Films that contain magnesium: band gap and ionisation energy

The band gap and ionisation energy of 16 films that contain magnesium were obtained from LDA calculations run in GPAW, and the results are tabulated here. All crystals were taken in structures that had already been relaxed with PBE.

```
crystal,crystal structure,film,band gap (eV),ionisation energy (eV)
Na2MgZnSb2(100),–,"9 Å, Mg at the surface",0.3,3.668
MgSnS2(110),P4/mmm,5.6 Å,0.8,4.303
MgZnO2(10-10),R-3m,4.4 Å,0.9,4.538
Mg5CdO6(100),C2/m,9.2 Å,0.9,4.793
Mg2PBr(11-20),R3m,16.9 Å,0.7,5.208
MgPbTeSe(11-20),R3m,8.5 Å,1.5,5.319
MgGeO3(0001),R-3,4.6 Å,3.2,5.428
MgCd2Te2Se(11-20),P3m1,9.1 Å,1.5,5.761
MgCdTe2(11-20),R3m,9.3 Å,1.7,5.800
Mg4Te3Se(11-20),P3m1,11.3 Å,2.3,6.091
MgTe(10-10),wurtzite,8.0 Å,2.3,6.124
MgZnSeS(11-20),P3m1,16.1 Å,2.0,6.171
MgZnSe2(10-10),P6_3mc,7.2 Å,1.5,6.223
MgCdSeS(11-20),P3m1,8.4 Å,2.0,6.282
MgTi2O5(001),Cmcm,15.2 Å,2.0,6.482
MgTa2O6(001),P4_2/mnm,18.5 Å,2.7,7.825
```

The band gap tended to follow the ionisation energy. Crystals whose ionisation energy was higher generally showed a larger band gap. MgZnSe2(10-10) and MgGeO3(0001) went against this. With an ionisation energy of 6.223 eV, MgZnSe2(10-10) exceeded MgGeO3(0001), at 5.428 eV, yet the band gap of MgZnSe2(10-10) was 1.5 eV and thus smaller than the 3.2 eV of MgGeO3(0001). The band gap ranged from 0.3 eV for Na2MgZnSb2(100) to 3.2 eV for MgGeO3(0001).